# Crystals that contain chromium: transverse speed of sound, mean nearest-neighbour distance and Young's modulus

Below are transverse speed of sound, mean nearest-neighbour distance and Young's modulus of 11 crystals that contain chromium, calculated with MACE-MPA-0 using MACE 0.3.16.

| crystal | transverse speed of sound (km/s) | mean nearest-neighbour distance (Å) | Young's modulus (GPa) |
|---|---|---|---|
| CrSi2 (I4/mmm) | 5.350 | 2.477 | 352.34 |
| TaCrMo2N4 (P3m1) | 4.023 | 2.151 | 422.32 |
| Zr4VCr2N7 (C2/m) | 3.929 | 2.147 | 268.27 |
| CrInH2O4 (Pm) | 3.863 | 1.416 | 196.17 |
| Zr3HfCr2N6 (P-3m1) | 3.723 | 2.211 | 275.19 |
| Zr3HfCr2N6 (P-62m) | 3.364 | 2.189 | 234.24 |
| CrMoN (P4/nmm) | 3.293 | 2.016 | 242.32 |
| Cr4InCuS8 (F-43m) | 2.993 | 2.399 | 95.77 |
| Hf3CrN4 (Pm-3m) | 2.988 | 2.234 | 279.96 |
| Cr3InN (Pm-3m) | 2.933 | 2.128 | 169.98 |
| Hf3Cr2Al3 (P6_3/mcm) | 2.539 | 2.662 | 148.06 |

On the whole, transverse speed of sound follows Young's modulus: where the Young's modulus is higher, the transverse speed of sound tends to be higher. Hf3CrN4 and CrInH2O4 go against this: Hf3CrN4 has the higher Young's modulus of the two (279.96 GPa against 196.17 GPa), yet its transverse speed of sound is lower, 2.988 km/s against 3.863 km/s. Of all entries, CrSi2 has the highest transverse speed of sound (5.350 km/s) and Hf3Cr2Al3 the lowest (2.539 km/s).